The table below lists the shear modulus and transverse speed of sound of 18 crystals that contain tantalum, all calculated with SevenNet-l3i5 in SevenNet.

| crystal | structure | shear modulus (GPa) | transverse speed of sound (km/s) |
|---|---|---|---|
| TaCo3 | Cu3Au type | 74.49 | 2.46 |
| ScTaPb2O6 | Amm2 | 41.36 | 2.19 |
| Rb3KTa4O12 | Cm | 26.09 | 2.10 |
| LuTa2InO8 | P2 | 61.41 | 2.68 |
| LaTaSi2O8 | I-4m2 | 61.39 | 3.25 |
| TiTaMo6 | P4/mmm | 40.65 | 1.98 |
| TaCo2Ru | P4/mmm | 45.90 | 1.91 |
| K2TaBiO6 | Fm-3m | 86.45 | 3.60 |
| Ta2VCN2 | P3m1 | 137.31 | 3.37 |
| Y2TaNbO8 | C2 | 59.54 | 3.07 |
| Ba2TiTaO6 | P4/mmm | 88.54 | 3.50 |
| TaCo2Cu | P4/mmm | 68.14 | 2.38 |
| Zr2TaC2N | P-3m1 | 131.73 | 3.80 |
| TaMoAsC | P3m1 | 76.25 | 2.64 |
| BaSrTa2O6 | P4/mmm | 68.97 | 2.89 |
| Ta2Nb3C5 | C2/m | 162.55 | 3.98 |
| RbKTa2O6 | C2/m | 26.53 | 2.15 |
| TaNbP2 | Pmma | 39.80 | 2.14 |

The shear modulus ranges from 26.09 GPa for Rb3KTa4O12 up to 162.55 GPa for Ta2Nb3C5. On the whole, the shear modulus and the transverse speed of sound go up together: a higher shear modulus tends to come with a higher transverse speed of sound. TaCo3 and LaTaSi2O8 go the other way. Although the shear modulus of TaCo3 (74.49 GPa) is higher than that of LaTaSi2O8 (61.39 GPa), the transverse speed of sound of TaCo3 (2.46 km/s) is lower than that of LaTaSi2O8 (3.25 km/s).